Calculated data: lattice parameter b, lattice parameter c and volume per atom of 13 crystals of space group Pna2_1. Method: SevenNet-l3i5. Program: SevenNet 0.13.0.

| crystal | b (Å) | c (Å) | volume per atom (Å³) |
|---|---|---|---|
| ZnSiN2 | 6.32 | 5.0701 | 10.6 |
| LiAlO2 | 6.34 | 4.9599 | 10.5 |
| MgSiN2 | 6.49 | 5.0346 | 10.9 |
| InCuO2 | 6.61 | 6.5366 | 18.2 |
| ZnSnN2 | 6.82 | 5.5435 | 14.0 |
| SiO2 | 7.14 | 5.0975 | 15.6 |
| MgSiP2 | 8.05 | 6.3730 | 21.3 |
| LiInS2 | 8.18 | 6.5742 | 23.6 |
| InAgS2 | 8.35 | 6.8252 | 25.4 |
| MgSiAs2 | 8.39 | 6.6273 | 24.2 |
| MgGeAs2 | 8.47 | 6.7487 | 25.6 |
| NaInS2 | 9.00 | 6.8333 | 27.7 |
| CsAlSiO4 | 9.45 | 5.4472 | 17.0 |

Volume per atom and lattice parameter b tend to rise together. Where the volume per atom is larger, the lattice parameter b is mostly larger. Compare InAgS2 with CsAlSiO4. InAgS2 has the larger volume per atom (25.4 Å³ against 17.0 Å³), but its lattice parameter b is smaller (8.35 Å against 9.45 Å). For lattice parameter b, the top value is 9.45 Å, for CsAlSiO4. The bottom value is 6.32 Å, for ZnSiN2. Mean lattice parameter b: 6.54 Å for the 3 crystals that contain nitrogen, 8.00 Å for the rest.